Here, 12 point defects in crystals that contain nitrogen are listed with their defect formation energy, outward shift of the neighbours and maximum shift of a host atom. Each value was computed with PET-OMat-S in UPET.

| crystal | crystal structure | defect | defect formation energy (eV) | mean outward shift of neighbours (Å) | max. shift of a host atom (Å) |
|---|---|---|---|---|---|
| GaIn7N8 | P3m1 | In vacancy (site 5 of 7), cell of 47 atoms | 5.870 | 0.23 | 0.245 |
| ScAlN2 | P4/mmm | Al vacancy, cell of 63 atoms | 5.218 | 0.23 | 0.278 |
| ZrTi3C3N | R3m | Ti vacancy (site 3 of 3), cell of 31 atoms | 6.505 | 0.09 | 0.097 |
| Al3GaB2N6 | Cm | Al vacancy (site 2 of 3), cell of 35 atoms | 7.800 | 0.08 | 0.192 |
| YAl2N3 | P-3m1 | Y vacancy, cell of 23 atoms | 6.058 | 0.08 | 0.095 |
| Sc3TiN4 | Pm-3m | N vacancy (next to 6 Sc), cell of 31 atoms | 3.687 | 0.07 | 0.066 |
| HfTi2CN2 | P3m1 | Hf vacancy, cell of 23 atoms | 4.932 | 0.07 | 0.104 |
| AlIn2N3 | P3m1 | N vacancy (next to 3 Al and 1 In), cell of 23 atoms | 2.814 | 0.06 | 0.279 |
| Al5InN6 | P3m1 | N vacancy (site 6 of 6), cell of 47 atoms | 0.381 | 0.02 | 0.468 |
| Sc2AlInN4 | Pmm2 | N vacancy (site 2 of 4), −1.6% biaxial strain in the (001) plane, cell of 31 atoms | 2.121 | −0.03 | 0.450 |
| GaInN2 | R3m | Ga-on-In antisite, cell of 28 atoms | −1.262 | −0.16 | 0.168 |
| TaW2MoN4 | P3m1 | Ta vacancy, cell of 31 atoms | 1.328 | −0.25 | 1.490 |

The columns for outward shift of the neighbours and defect formation energy show a trend. The defect formation energy mostly increases as the outward shift of the neighbours increases. Comparing the In vacancy in GaIn7N8 and the Al vacancy in Al3GaB2N6 shows an exception. The outward shift of the neighbours is larger for the In vacancy in GaIn7N8 (0.23 Å) than for the Al vacancy in Al3GaB2N6 (0.08 Å). The defect formation energy, however, is lower for the In vacancy in GaIn7N8 (5.870 eV) than for the Al vacancy in Al3GaB2N6 (7.800 eV).